This table gives 9 single layers that contain sulfur with their band gap and mean nearest-neighbour distance, calculated in SIESTA with LDA.

```
crystal     band gap (eV)  mean nearest-neighbour distance (Å)
HfSnSe3S            0.000                                 2.60
Hf2TiS6             0.411                                 2.45
Sc2Pb2S5            0.426                                 2.67
Sn4Se5S3            0.746                                 2.64
Sb2TeSeS            0.932                                 2.85
Ga2TeS              1.617                                 2.42
Ga6Te3SeS2          1.672                                 2.44
Mo2SeS3             1.750                                 2.41
WS2                 2.044                                 2.39
```

Mean nearest-neighbour distance is largest for Sb2TeSeS (2.85 Å) and smallest for WS2 (2.39 Å). Band gap tends to be smaller where mean nearest-neighbour distance is larger. Compare Sb2TeSeS and HfSnSe3S. Sb2TeSeS has a larger mean nearest-neighbour distance (2.85 Å vs 2.60 Å), but its band gap is larger: 0.932 eV vs 0.000 eV.